Point defects in crystals that contain gallium: density of states near the Fermi level and maximum shift of a host atom

The table below lists density of states near the Fermi level and maximum shift of a host atom for 9 point defects in crystals that contain gallium. All values were calculated at the PBE level with VASP.

```
crystal     crystal structure                                                defect  DOS within 0.4 eV of the Fermi level (states/eV per atom)  max. shift of a host atom (Å)
Zr4AlGaC2               P-6m2                   Al-on-Ga antisite, cell of 32 atoms                                                       0.39                           0.09
Ti6GaBSb                  P-6                      H interstitial, cell of 28 atoms                                                       0.71                           0.09
Ti2GaAs3                P-6m2            As vacancy (6-fold site), cell of 23 atoms                                                       0.58                           0.10
YGa5Co                 P4/mmm                      H interstitial, cell of 29 atoms                                                       0.35                           0.14
AlGaAsN                  P3m1  As vacancy (next to 3 Al and 1 Ga), cell of 31 atoms                                                       0.14                           0.45
Al5GaAs2N4               P3m1             N vacancy (site 3 of 4), cell of 35 atoms                                                       0.16                           0.72
Ga2InSb2P                P3m1                           P vacancy, cell of 23 atoms                                                       0.21                           0.98
Ga3SbS4                I4/mmm   S vacancy (next to 5 Ga and 1 Sb), cell of 31 atoms                                                       0.25                           2.66
GaBi              zinc blende                     Bi interstitial, cell of 33 atoms                                                       0.18                           2.70
```

Crystals with a higher density of states near the Fermi level tend to have a smaller maximum shift of a host atom, though not in every case. The S vacancy in Ga3SbS4 and the As vacancy in AlGaAsN do not follow this tendency. The S vacancy in Ga3SbS4 has the higher density of states near the Fermi level (0.25 states/eV per atom against 0.14 states/eV per atom), but its maximum shift of a host atom (2.66 Å) is larger than that of the As vacancy in AlGaAsN (0.45 Å).